Computed density and lattice parameter a of selected crystals of space group P3m1 that contain sulfur

The table lists the density and lattice parameter a of 11 crystals of space group P3m1 that contain sulfur, calculated with LDA in SIESTA 5.4.2.

```
crystal    density (g/cm³)  a (Å)
Zn4TeSe2S              5.3   4.00
ZnHgSeS                6.7   3.98
MgZn2CdS4              3.9   3.89
Cu2SeS                 5.7   3.80
Pt2TeSe2S              9.8   3.77
Ga3InS4                4.3   3.62
GeSnSeS3               4.8   3.59
Ge2Se3S                5.4   3.56
Ni2SeS                 6.0   3.54
AlAgS2                 4.7   3.47
Mo3Se2S4               6.0   3.18
```

Among the listed crystals, the lattice parameter a is largest for Zn4TeSe2S (4.00 Å) and smallest for Mo3Se2S4 (3.18 Å). No clear relation between the density and the lattice parameter a is apparent in this table. A mean lattice parameter a of 3.96 Å is found for the 3 crystals that contain zinc, and one of 3.57 Å for the rest.

Whether each of these crystals can be made is not determined by these calculations, and some are known only on paper.